### Computed maximum shift of a host atom, outward shift of the neighbours and defect formation energy of selected point defects in crystals that contain copper

Listed are 9 point defects in crystals that contain copper together with their maximum shift of a host atom, outward shift of the neighbours and defect formation energy. The values were calculated in MACE 0.3.16 with MACE-MPA-0.

```
crystal,crystal structure,defect,max. shift of a host atom (Å),mean outward shift of neighbours (Å),defect formation energy (eV)
NiCuSi,half-Heusler,"Si vacancy, cell of 23 atoms",0.046,-0.041,2.634
Cu,hcp,"Cu vacancy, cell of 35 atoms",0.025,-0.022,1.056
Al5NiCu,R3m,"Al vacancy (site 3 of 5), cell of 27 atoms",0.055,-0.022,0.760
NiCu7,Fm-3m,"Ni vacancy, cell of 31 atoms",0.012,-0.012,1.161
NiCu3,Cmmm,"Cu-on-Ni antisite, cell of 32 atoms",0.016,0.011,-0.033
CrCuS2,R3m,"Cu vacancy, cell of 27 atoms",0.101,0.015,0.049
Cu6AsP,P4/mmm,"As-on-Cu antisite (next to 4 As and 8 Cu), cell of 32 atoms",0.122,0.064,1.069
AlGaCu2O4,C2/m,"Cu vacancy, +2.4% biaxial strain in the (10-10) plane, cell of 31 atoms",0.078,0.075,0.717
CuSnO2,Pm,"Cu vacancy (site 1 of 3), cell of 23 atoms",0.319,0.165,1.050
```

- At the upper end of the outward shift of the neighbours values stands the Cu vacancy in CuSnO2, with 0.165 Å. At the lower end stands the Si vacancy in NiCuSi, with −0.041 Å.
- For most pairs of crystals in the table, the one with the larger maximum shift of a host atom also has the larger outward shift of the neighbours.
- One departure from this pattern concerns the Si vacancy in NiCuSi and the Ni vacancy in NiCu7. The maximum shift of a host atom of the Si vacancy in NiCuSi is larger (0.046 Å against 0.012 Å), while its outward shift of the neighbours is smaller (−0.041 Å against −0.012 Å).
- The Al vacancy in Al5NiCu is a further exception when compared with the Cu-on-Ni antisite in NiCu3. Its maximum shift of a host atom is larger (0.055 Å, compared with 0.016 Å for the Cu-on-Ni antisite in NiCu3), whereas its outward shift of the neighbours is smaller (−0.022 Å, compared with 0.011 Å).
- The 4 crystals that contain nickel have a mean outward shift of the neighbours of −0.016 Å, against 0.059 Å for the remaining entries.

Only neutral defects are treated, and the energies assume that atoms are exchanged with the pure elements.